Calculated isotopically pure lattice thermal conductivity at 300 K, shear modulus and elastic constant C13 of crystals of space group P3m1

The data set covers 8 crystals of space group P3m1. For each of them the isotopically pure lattice thermal conductivity at 300 K, shear modulus and elastic constant C13 were calculated in UPET 0.3.1 with PET-OMat-S, and the results are listed in the table.

| crystal | lattice thermal conductivity at 300 K, single isotopes (W/(m K)) | shear modulus (GPa) | C13 (GPa) |
|---|---|---|---|
| GaBPN | 110.72 | 113.2 | 35.33 |
| Al2InP3 | 31.15 | 40.2 | 38.92 |
| Ga2BSbAs2 | 30.06 | 45.4 | 30.06 |
| AlGaBP3 | 24.53 | 57.5 | 51.01 |
| AlGaBAs3 | 20.36 | 45.6 | 39.42 |
| Al3Ga2InSb6 | 12.05 | 24.6 | 20.54 |
| In6SbP5 | 8.67 | 26.3 | 29.30 |
| CaMg2AsP | 4.68 | 37.7 | 25.49 |

- Among the crystals listed, the highest isotopically pure lattice thermal conductivity at 300 K belongs to GaBPN (110.72 W/(m K)) and the lowest isotopically pure lattice thermal conductivity at 300 K to CaMg2AsP (4.68 W/(m K)).
- Looking at the shear modulus and the isotopically pure lattice thermal conductivity at 300 K side by side, the two tend to increase together: a higher shear modulus mostly comes with a higher isotopically pure lattice thermal conductivity at 300 K.
- Set against Al2InP3, AlGaBP3 breaks the pattern: with 57.5 GPa its shear modulus is higher than the 40.2 GPa of Al2InP3, but with 24.53 W/(m K) its isotopically pure lattice thermal conductivity at 300 K is lower than the 31.15 W/(m K) of Al2InP3.
- In addition, the data set shows CaMg2AsP with a higher shear modulus than Al3Ga2InSb6 (37.7 GPa and 24.6 GPa, respectively), and CaMg2AsP still ends up with a lower isotopically pure lattice thermal conductivity at 300 K, 4.68 W/(m K) as opposed to 12.05 W/(m K).
- Splitting the table into the 4 crystals that contain boron and all others gives mean isotopically pure lattice thermal conductivities at 300 K of 46.42 W/(m K) and 14.14 W/(m K), respectively.